We calculate the transverse speed of sound, bulk modulus and volume per atom of 12 crystals that contain niobium with PBE, using CP2K, and collect the values in the table below.

```
crystal     structure  transverse speed of sound (km/s)  bulk modulus (GPa)  volume per atom (Å³)
Li3NbTe2S2       Cmm2                              1.45               10.12                  32.0
Na4NbSbAs4       I222                              1.56               23.25                  29.5
TaNbTe8          P422                              1.66               32.07                  31.1
NbAg3S4         P-43m                              1.72               22.17                  28.6
NbTe4          P4/mcc                              1.73               32.14                  31.1
Ta3Nb           Fm-3m                              2.08              187.53                  18.2
TaNbW2          F-43m                              2.18              242.53                  16.9
Nb6SiPb          Pm-3                              2.61              164.59                  18.1
NbMo2            Fmmm                              3.18              231.08                  16.4
Ta2NbN3           P-6                              3.86              294.34                  11.5
NbAlFe2       Heusler                              4.13              210.11                  13.0
TaNbN2           Pmm2                              4.45              322.53                  10.9
```

The bulk modulus ranges from 10.12 GPa for Li3NbTe2S2 to 322.53 GPa for TaNbN2. Crystals with a higher bulk modulus tend to have a smaller volume per atom, though the relation is not strict. Compared with NbAg3S4, NbTe4 has a higher bulk modulus, 32.14 GPa against 22.17 GPa, but a volume per atom that is larger, 31.1 Å³ against 28.6 Å³. The 3 crystals that contain tellurium have a mean bulk modulus of 24.78 GPa, the others a mean of 188.68 GPa.